Using r2SCAN in VASP 6.6.1, we obtained the density and volume per atom of 9 crystals that contain germanium. The table shows them. The mean atomic mass is not a calculated result. It follows from the formula.

```
crystal   structure  density (g/cm³)  volume per atom (Å³)  mean atomic mass (u)
GeSnTe2        R-3m            6.295                 29.45                111.63
Ge5Sn          P3m1            5.351                 24.92                 80.31
GeSe           Pnma            5.083                 24.76                 75.80
SiGe5          P3m1            4.857                 22.30                 65.21
SiGe3         P-4m2            4.633                 22.04                 61.49
SiGe3    Cu3Au type            5.505                 18.55                 61.49
SiGe2          P3m1            4.403                 21.79                 57.78
Si3Ge    Cu3Au type            4.205                 15.49                 39.22
Si5Ge          P3m1            2.878                 20.49                 35.51
```

A trend links the two properties. When the volume per atom is larger, the mean atomic mass is usually higher as well. An exception is SiGe2. Its volume per atom of 21.79 Å³ is larger than the 18.55 Å³ of SiGe3 (Cu3Au type). Its mean atomic mass of 57.78 u is lower than the 61.49 u of SiGe3 (Cu3Au type). The 6 crystals that contain silicon have a mean volume per atom of 20.11 Å³. The others have a mean of 26.38 Å³.